Crystals of space group P-3: effective electron mass, density and band gap

Calculated effective electron mass, density and band gap for 9 crystals of space group P-3 are given in the table. The calculations used PBEsol as implemented in VASP 6.6.1.

<table>
<tr><th>crystal</th><th>electron mass (mₑ)</th><th>density (g/cm³)</th><th>band gap (eV)</th></tr>
<tr><td>K2SnF6</td><td>0.7</td><td>3.7</td><td>5.3</td></tr>
<tr><td>BaSc2Si2O8</td><td>0.5</td><td>3.2</td><td>4.5</td></tr>
<tr><td>Sr3Si6N2O12</td><td>0.5</td><td>3.7</td><td>4.5</td></tr>
<tr><td>SrAl2Ge2O8</td><td>0.4</td><td>3.6</td><td>3.8</td></tr>
<tr><td>K3NaTe2O6</td><td>1.2</td><td>3.8</td><td>3.5</td></tr>
<tr><td>Na2TeO3</td><td>1.1</td><td>4.1</td><td>3.2</td></tr>
<tr><td>SrGa2Ge2O8</td><td>0.4</td><td>4.2</td><td>3.0</td></tr>
<tr><td>Cs2Sn2Pb2O7</td><td>1.0</td><td>5.8</td><td>2.8</td></tr>
<tr><td>Rb2Sn2Pb2O7</td><td>0.8</td><td>5.6</td><td>2.7</td></tr>
</table>

At the upper end of the density values is Cs2Sn2Pb2O7 with 5.8 g/cm³. At the lower end is BaSc2Si2O8 with 3.2 g/cm³. Crystals with a larger band gap tend to have a lower density, although the trend is not strict. Compare K2SnF6 with BaSc2Si2O8. The band gap is 5.3 eV for K2SnF6 and 4.5 eV for BaSc2Si2O8, so it is larger for K2SnF6, yet the density of K2SnF6, 3.7 g/cm³, is higher than the 3.2 g/cm³ of BaSc2Si2O8. The 3 crystals that contain tin have a mean density of 5.0 g/cm³, against 3.8 g/cm³ for the others.